### Results for crystals that contain gallium: minimum direct gaps

For 9 crystals that contain gallium, I calculated the minimum direct gaps with PBEsol+SOC, using GPAW 26.7.0. The values are collected below. Structural relaxation was carried out separately, with r2SCAN, prior to these calculations. The mean atomic mass requires no calculation beyond the formula itself.

| crystal | structure | minimum direct gap (eV) | mean atomic mass (u) |
|---|---|---|---|
| LiGaO2 | P6_3/mmc | 2.998 | 27.2 |
| GaCuO2 | P6_3/mmc | 1.605 | 41.3 |
| GaN | rock salt | 2.725 | 41.9 |
| Al3GaAs2P2 | Pm | 1.285 | 45.3 |
| YGa2InN4 | I-4 | 1.562 | 49.9 |
| GaP | wurtzite | 1.298 | 50.3 |
| GaInN2 | P3m1 | 0.306 | 53.1 |
| Al6GaSbAs6 | Cm | 1.005 | 57.4 |
| GaBAs2 | R3m | 0.239 | 57.6 |

- As a rule, though not without exceptions, a higher mean atomic mass goes together with a smaller minimum direct gap in this table.
- Compare GaN with GaCuO2. The mean atomic mass is 41.9 u for GaN and 41.3 u for GaCuO2, so it is higher for GaN, yet the minimum direct gap of GaN, 2.725 eV, is larger than the 1.605 eV of GaCuO2.
- A mean minimum direct gap of 0.843 eV is found for the 3 crystals that contain arsenic, compared with 1.749 eV for the remainder.